For 9 films that contain titanium, the ionisation energy, electron affinity and minimum direct gap were calculated with HSE06 using VASP 6.6.1, and the results are given below. A prior relaxation with r2SCAN provided the crystal structures for these calculations.

| crystal | crystal structure | film | ionisation energy (eV) | electron affinity (eV) | minimum direct gap (eV) |
|---|---|---|---|---|---|
| TiRhAs(110) | half-Heusler | 6.2 Å | 4.144 | 3.9 | 0.29 |
| HfTiS4(010) | Cmmm | 16.8 Å | 6.649 | 5.7 | 0.96 |
| HfTiSe4(010) | P2_1/m | 7.7 Å | 6.491 | 4.9 | 1.68 |
| TiSnS4(110) | Imma | 10.0 Å | 6.830 | 5.1 | 1.73 |
| TiSiC2(11-20) | P3m1 | 8.1 Å | 4.705 | 2.9 | 1.85 |
| TiO2(100) | rutile | 9.2 Å | 8.691 | 4.7 | 3.97 |
| SrCaTi2O6(100) | I-42m | 10.8 Å | 7.233 | 3.2 | 4.03 |
| HfTiO4(010) | P2_12_12 | 7.6 Å | 7.509 | 3.3 | 4.16 |
| ZrTiO4(001) | C2/m | 14.4 Å | 7.255 | 3.1 | 4.34 |

The highest ionisation energy in the table belongs to TiO2(100) (8.691 eV), the lowest to TiRhAs(110) (4.144 eV). As a tendency, the minimum direct gap grows with the ionisation energy across these crystals. Compare HfTiS4(010) and TiSiC2(11-20): the ionisation energy is 6.649 eV for HfTiS4(010) and 4.705 eV for TiSiC2(11-20), yet the minimum direct gap of HfTiS4(010), 0.96 eV, is smaller than that of TiSiC2(11-20), 1.85 eV.